### Calculated band gap, effective electron mass and effective hole mass for crystals of space group P3m1 that contain selenium

This table reports the band gap, effective electron mass and effective hole mass of 8 crystals of space group P3m1 that contain selenium, calculated with PBEsol using Quantum ESPRESSO. For every crystal, the structure entering these calculations had first been relaxed with PBE. Unlike the other columns, the mean atomic mass comes from the formula alone, not from the calculations.

| crystal | band gap (eV) | mean atomic mass (u) | electron mass (mₑ) | hole mass (mₑ) |
|---|---|---|---|---|
| MgZn2SeS2 | 1.57 | 49.7 | 0.2 | 0.335 |
| Zn6Se5S | 1.11 | 68.3 | 0.1 | 0.263 |
| Mg3Cd3Se5S | 0.99 | 69.8 | 0.1 | 0.387 |
| Li3LaSeC | 1.61 | 41.8 | 0.7 | 1.087 |
| MgCd3Se2S2 | 0.85 | 72.9 | 0.1 | 0.327 |
| MgPbTeSe | 0.78 | 109.5 | 0.4 | 0.500 |
| Be3Cd3Se5S | 0.83 | 65.9 | 0.1 | 0.378 |
| ZnPbTeSe | 0.58 | 119.8 | 0.3 | 0.486 |

- In most cases, a larger band gap goes together with a lower mean atomic mass.
- Compared with Be3Cd3Se5S, Mg3Cd3Se5S has a larger band gap (0.99 eV vs. 0.83 eV) and still a higher mean atomic mass (69.8 u vs. 65.9 u), contrary to the trend.
- With 1.61 eV, Li3LaSeC shows the largest band gap in the table, while the smallest band gap, 0.58 eV, belongs to ZnPbTeSe.

From calculations of this kind alone, it is not clear that all of these crystals can be made, and some exist only on paper.